For 8 crystals of three elements, the shear modulus, longitudinal speed of sound and mean nearest-neighbour distance were calculated with r2SCAN using the unnamed plane-wave code, and the results are given below.

```
crystal	structure	shear modulus (GPa)	longitudinal speed of sound (km/s)	mean nearest-neighbour distance (Å)
VMoGe4	Cmme	130.3	6.39	2.6535
Al4Rh3Ru	Im-3m	127.4	6.90	2.5766
Hf3InN4	Pm-3m	122.8	5.73	2.2900
TaAl10W	P312	99.7	6.83	2.7532
WMoO6	Amm2	59.8	6.15	1.7803
Ti3Co4Ag	R-3m	52.4	5.76	2.4533
TaNbBi2	Imm2	42.9	3.77	2.8695
CsSnI3	cubic perovskite	8.8	2.60	3.3693
```

In this table, longitudinal speed of sound and shear modulus tend to rise together. Compare WMoO6 and Hf3InN4: the longitudinal speed of sound is 6.15 km/s for WMoO6 and 5.73 km/s for Hf3InN4, yet the shear modulus of WMoO6, 59.8 GPa, is lower than that of Hf3InN4, 122.8 GPa.